This table holds the density and lattice parameter a that I calculated for 9 crystals of space group P-62m that contain silicon. The calculations were done with PBEsol in VASP 6.6.1. I derived the mean atomic mass from each formula. It is not a calculated result.

| crystal | mean atomic mass (u) | density (g/cm³) | a (Å) |
|---|---|---|---|
| ScAgSi | 60.3 | 5.839 | 6.691 |
| ScPdSi | 59.8 | 6.205 | 6.521 |
| GaNi6Si2 | 53.1 | 8.087 | 6.529 |
| Ta3V7Si6 | 66.7 | 8.100 | 7.222 |
| V10Si3Pb3 | 76.0 | 8.289 | 7.431 |
| Pd2Si | 80.3 | 9.607 | 6.483 |
| TaPdSi | 105.2 | 11.794 | 6.373 |
| NiIrSi | 93.0 | 12.790 | 5.847 |
| Au6Si2C | 138.9 | 14.189 | 7.797 |

Comparing the lattice parameter a with the density, I find no consistent pattern. The largest lattice parameter a in the table belongs to Au6Si2C (7.797 Å), the smallest to NiIrSi (5.847 Å).